We calculated the band gaps of 12 crystals of space group R-3m that contain selenium with HSE06, using VASP. The results are collected in the table. The crystal structures had been relaxed with r2SCAN before these calculations. We did not compute the mean atomic mass. It was obtained from the chemical formula.

```
crystal	band gap (eV)	mean atomic mass (u)
Rb2CdSeSO6	5.00	45
LaCuSe2	3.00	90
Ba2SeS	2.96	96
Sr2TeSe	2.56	95
Ca2TeSe	2.38	72
CsScSe2	2.24	84
Mg2TeSe	1.14	64
Pb4TeSe3	0.92	149
TlBiSe2	0.61	143
Ge8Te4SeS3	0.50	79
VGaSe2	0.00	70
Bi2Se3	0.00	131
```

Along Mg2TeSe 1.14 eV, Ca2TeSe 2.38 eV, Sr2TeSe 2.56 eV, with one element stepping down its group, each step raised the band gap. The band gap did not follow the mean atomic mass in any clear way here.